Calculated values of ionisation energy, electron affinity and band gap are reported here for 11 films that contain tellurium. They were obtained with VASP at the SCAN level. All calculations used structures that had been relaxed beforehand with r2SCAN.

| crystal | crystal structure | film | ionisation energy (eV) | electron affinity (eV) | band gap (eV) |
|---|---|---|---|---|---|
| Ge2Sb2Te5(010) | Cm | 12.0 Å | 4.6 | 4.139 | 0.49 |
| ZnHgTeSe(11-20) | P3m1 | 12.9 Å | 5.5 | 4.654 | 0.83 |
| CdPb4Te4S(11-20) | R3m | 8.8 Å | 5.0 | 3.784 | 1.18 |
| Cd2HgTeS2(11-20) | P3m1 | 8.6 Å | 5.8 | 4.373 | 1.41 |
| Ag4TeSe(010) | Pc | 4.3 Å | 5.2 | 3.705 | 1.54 |
| Cs2TeI6(111) | Fm-3m | 20.1 Å | 6.0 | 4.317 | 1.66 |
| Cd2HgTe2Se(11-20) | P3m1 | 4.5 Å | 5.5 | 3.771 | 1.76 |
| CdTe(11-20) | wurtzite | 6.9 Å | 5.7 | 3.601 | 2.08 |
| MgZn2Te3(11-20) | P3m1 | 8.7 Å | 5.6 | 3.251 | 2.38 |
| Cd2TeSe(11-20) | P3m1 | 4.4 Å | 5.9 | 3.464 | 2.48 |
| MgTe(10-10) | wurtzite | 7.9 Å | 6.1 | 3.033 | 3.05 |

The ionisation energy and the band gap are positively correlated in this set, in that a higher ionisation energy usually goes together with a larger band gap. Cd2HgTeS2(11-20) and Cd2HgTe2Se(11-20) depart from this trend: Cd2HgTeS2(11-20) has the higher ionisation energy (5.8 eV against 5.5 eV), yet its band gap is smaller (1.41 eV against 1.76 eV). A comparison of Cs2TeI6(111) with MgZn2Te3(11-20) gives a further counter-example. Despite its higher ionisation energy (6.0 eV, against 5.6 eV for MgZn2Te3(11-20)), Cs2TeI6(111) shows a band gap of 1.66 eV, which is smaller than the value of 2.38 eV obtained for MgZn2Te3(11-20). Across the table, the ionisation energy is highest for MgTe(10-10) (6.1 eV) and lowest for Ge2Sb2Te5(010) (4.6 eV).